For 9 crystals with the Heusler structure, the lattice parameter a, maximum zone-centre phonon frequency without LO shift and elastic constant C11 were calculated in MACE at the MACE-MPA-0 level and are listed below. Unlike the other columns, the mean atomic mass is taken from the formula rather than calculated.

```
crystal   a (Å)  max. phonon at Γ, no LO shift (cm⁻¹)  C11 (GPa)  mean atomic mass (u)
LiCrRu2  5.8169                                   420      244.3                    65
AlCo2Mo  5.8475                                   312      236.6                    60
AlRu2W   6.1074                                   303      355.4                   103
AlNi2W   5.9055                                   270      205.6                    82
AlIr2W   6.1899                                   242       92.1                   149
FeCoNi2  5.6729                                   223      149.3                    58
ZnCo2As  5.7944                                   208      200.0                    65
ZrCu2Au  6.3238                                   178      151.5                   104
Zn2AgAu  6.3585                                   135      107.5                   109
```

The highest maximum zone-centre phonon frequency without LO shift in the table belongs to LiCrRu2 (420 cm⁻¹), the lowest to Zn2AgAu (135 cm⁻¹). Where maximum zone-centre phonon frequency without LO shift is higher, elastic constant C11 is usually higher too. Against the tendency, AlIr2W shows a higher maximum zone-centre phonon frequency without LO shift than ZrCu2Au (242 cm⁻¹ vs. 178 cm⁻¹), while its elastic constant C11 is lower (92.1 GPa vs. 151.5 GPa).